Density of states near the Fermi level and defect formation energy for a set of carbon interstitials

I run r2SCAN calculations in GPAW 26.7.0 for 7 carbon interstitials, and the table shows the resulting density of states near the Fermi level and defect formation energy.

```
crystal  crystal structure                            defect  DOS within 0.4 eV of the Fermi level (states/eV per atom)  defect formation energy (eV)
Ti8N5                P-4m2  C interstitial, cell of 27 atoms                                                      0.537                          −1.9
TiVC2                 R-3m  C interstitial, cell of 29 atoms                                                      0.341                           3.3
Ti2CS             P6_3/mmc  C interstitial, cell of 33 atoms                                                      0.333                           3.5
TaNbVC3               P3m1  C interstitial, cell of 25 atoms                                                      0.387                           3.6
MoB2                P6/mmm  C interstitial, cell of 25 atoms                                                      0.334                           4.5
TiNbB4              P6/mmm  C interstitial, cell of 25 atoms                                                      0.234                           6.1
NbB2                P6/mmm  C interstitial, cell of 25 atoms                                                      0.281                           6.4
```

I see a tendency for the defect formation energy to be lower in crystals whose density of states near the Fermi level is higher. Compare the C interstitial in TaNbVC3 with the C interstitial in TiVC2. The density of states near the Fermi level is 0.387 states/eV per atom for the C interstitial in TaNbVC3 and 0.341 states/eV per atom for the C interstitial in TiVC2. The defect formation energy is 3.6 eV and 3.3 eV. So the C interstitial in TaNbVC3 has the higher density of states near the Fermi level and yet the higher defect formation energy. The C interstitial in Ti8N5 has the lowest defect formation energy, −1.9 eV, and the C interstitial in NbB2 the highest, 6.4 eV.